**Maximum atomic spin moment, change in volume per atom, density of states near the Fermi level and distance to the site's neighbours across point defects in crystals that contain niobium**

The following table covers 9 point defects in crystals that contain niobium and gives their maximum atomic spin moment, change in volume per atom, density of states near the Fermi level and distance to the site's neighbours as calculated with rev-vdW-DF2 in VASP.

```
crystal     crystal structure                      defect  max. spin moment of an atom (μB)  change in volume (%)  DOS within 0.4 eV of the Fermi level (states/eV per atom)  mean distance to neighbours (Å)
NbSnS4                   P3m1  Cr-doped, cell of 24 atoms                             2.647                  -0.2                                                       0.26                           2.4445
NbWTe2S2                P-6m2  Fe-doped, cell of 24 atoms                             0.671                  -2.3                                                       0.52                           2.6245
NbFeSe4                 P-6m2  Ni-doped, cell of 24 atoms                             1.571                   0.1                                                       0.70                           2.4230
NbMnBr6                 P-31m                     5.56% S                             4.189                  -0.6                                                       0.31                           2.3275
NbMoSe3S                 P3m1  Fe-doped, cell of 36 atoms                             1.033                  -1.2                                                       0.52                           2.4517
NbMoTe2Se2               P3m1  Fe-doped, cell of 24 atoms                             1.664                  -0.9                                                       0.59                           2.5687
NbW2MoS8                 Pmm2  Fe-doped, cell of 24 atoms                             1.365                  -1.2                                                       0.40                           2.3443
NbVSe2S2                 P3m1  As-doped, cell of 24 atoms                             0.718                  -0.9                                                       0.62                           2.6244
NbWTe2Se2                P3m1                       25% V                             0.854                  -1.0                                                       0.46                           2.6057
```

- The maximum atomic spin moment ranges from 0.671 μB for Fe-doped NbWTe2S2 up to 4.189 μB for NbMnBr6 with 5.56% S.
- In general, where the distance to the site's neighbours is larger, the maximum atomic spin moment is smaller.
- One exception is Cr-doped NbSnS4 compared with Fe-doped NbW2MoS8. Its distance to the site's neighbours is larger (2.4445 Å against 2.3443 Å), while its maximum atomic spin moment is larger (2.647 μB against 1.365 μB).
- Similar distances to the site's neighbours, 2.4445 Å for Cr-doped NbSnS4 and 2.4517 Å for Fe-doped NbMoSe3S, go with distinct maximum atomic spin moments, 2.647 μB and 1.033 μB.
- Crystals that contain selenium, 5 in all, average 1.168 μB in maximum atomic spin moment, against 2.218 μB for the remainder.